## Calculated mean nearest-neighbour distance and formation energy of crystals that contain zirconium

Below, the mean nearest-neighbour distance and formation energy are listed for 11 crystals that contain zirconium. These values were obtained from calculations with revPBE in GPAW. The mean atomic mass in the table was not calculated but follows from the formula of each crystal.

```
crystal	mean nearest-neighbour distance (Å)	mean atomic mass (u)	formation energy (eV/atom)
ZrO2 (P4_2/nmc)	2.07	41.07	-3.2376
ZrSiO4 (Cmmm)	1.88	30.55	-2.6145
ZrZnAgC2 (I-4m2)	2.15	57.70	0.4093
ZrAs (P6_3/mmc)	2.72	83.07	-1.1545
ZrO2 (rutile)	2.12	41.07	-3.2534
ZrMoN2 (P-6m2)	2.21	53.80	-0.7015
ZrZn2Al (P4/mmm)	2.88	62.24	-0.3942
ZrO2 (fluorite)	2.22	41.07	-3.1971
ZrO2 (P2_1/c)	2.10	41.07	-3.2821
Zr4Cu3Ir (P4/mmm)	2.85	93.47	-0.3241
ZrGeO4 (P-4m2)	1.96	37.98	-2.1067
```

The formation energy and the mean atomic mass broadly rise together: the crystals with a higher formation energy mostly have a higher mean atomic mass. This does not hold for ZrSiO4 and ZrO2 (P2_1/c). The formation energy of ZrSiO4 is higher (−2.6145 eV/atom against −3.2821 eV/atom), but its mean atomic mass is lower, at 30.55 u against 41.07 u. The highest formation energy in the table is found for ZrZnAgC2 (0.4093 eV/atom), and the lowest for ZrO2 (P2_1/c) (−3.2821 eV/atom).